Here we look at 10 crystals that contain arsenic. Their basal-plane Drude plasma energy, elastic constant C44 and bulk modulus were calculated with r2SCAN, using the unnamed code, and are collected in the table.

| crystal | basal-plane Drude plasma energy (eV) | C44 (GPa) | bulk modulus (GPa) |
|---|---|---|---|
| WSiAs (P4/nmm) | 4.696 | 96.50 | 178 |
| Ti2AsC (R-3m) | 4.956 | 119.86 | 177 |
| Ta2AsP (P-6m2) | 1.734 | 194.64 | 197 |
| TaWMoAs3 (P3m1) | 3.753 | 168.92 | 196 |
| Mo2AsP (P-6m2) | 4.883 | 165.71 | 212 |
| TaAs2 (I4/mmm) | 8.443 | 70.40 | 153 |
| MoSiAs (P4/nmm) | 4.345 | 90.51 | 168 |
| NbAs (NiAs type) | 2.543 | 96.88 | 156 |
| Nb2AsP (P-6m2) | 1.720 | 176.78 | 180 |
| NbAs (WC type) | 1.699 | 170.57 | 168 |

If we order the crystals by elastic constant C44, the basal-plane Drude plasma energy mostly falls along the list. A case that runs against it is Ti2AsC, whose elastic constant C44 of 119.86 GPa exceeds the 90.51 GPa of MoSiAs, while its basal-plane Drude plasma energy of 4.956 eV is higher than the value for MoSiAs, 4.345 eV. Of the crystals in the table, 3 contain niobium. Their mean basal-plane Drude plasma energy is 1.987 eV, compared with 4.687 eV for all the others.